**Mean nearest-neighbour distance and density of states near the Fermi level in a set of crystals of space group R-3m**

Below are the mean nearest-neighbour distance and density of states near the Fermi level of 9 crystals of space group R-3m. They were calculated with PBEsol. The program was the unnamed code.

```
crystal     mean nearest-neighbour distance (Å)  DOS within 0.2 eV of the Fermi level (states/eV per atom)
CdAg2                                      2.89                                                      0.269
Hf4VC5                                     2.25                                                      0.288
Ti5Al2C3                                   2.24                                                      0.333
Ti4C3O                                     2.10                                                      0.384
Mn2GaCo4Sn                                 2.43                                                      0.445
HgSbSe2                                    2.90                                                      0.481
CuMo                                       2.64                                                      0.722
TiMo                                       2.66                                                      1.235
MnCoNi6                                    2.39                                                      1.353
```

MnCoNi6 has the highest density of states near the Fermi level in the table, at 1.353 states/eV per atom. CdAg2 has the lowest, at 0.269 states/eV per atom. Knowing the density of states near the Fermi level of a crystal here says little about its mean nearest-neighbour distance.